## Crystals of space group Cmmm: Fermi velocities

For 7 crystals of space group Cmmm I give here the Fermi velocities. The values come from my own calculations with PBEsol, run in Quantum ESPRESSO. The structures used here had been relaxed beforehand with PBE, not with the method of the calculations themselves. Of the quantities listed, only the mean atomic mass is not a calculated value, because it is given by the formula.

```
crystal  mean Fermi velocity (×10⁵ m/s)  mean atomic mass (u)
HfSi                                5.0                103.29
MoSi                                6.1                 62.02
CuPt                                7.1                129.31
AgMo                                5.4                101.91
ZrSi                                4.3                 59.65
NbRe                                6.9                139.56
NbW                                 7.2                138.37
```

I see a general tendency for the mean atomic mass to be higher in crystals whose Fermi velocity is higher. The mean atomic mass of MoSi is lower than that of HfSi (62.02 u against 103.29 u), even though MoSi has the higher Fermi velocity (6.1 ×10⁵ m/s against 5.0 ×10⁵ m/s). Taking only the 3 crystals that contain silicon, I get a mean Fermi velocity of 5.1 ×10⁵ m/s. For the rest the mean is 6.7 ×10⁵ m/s. The Fermi velocity ranges from 4.3 ×10⁵ m/s for ZrSi to 7.2 ×10⁵ m/s for NbW.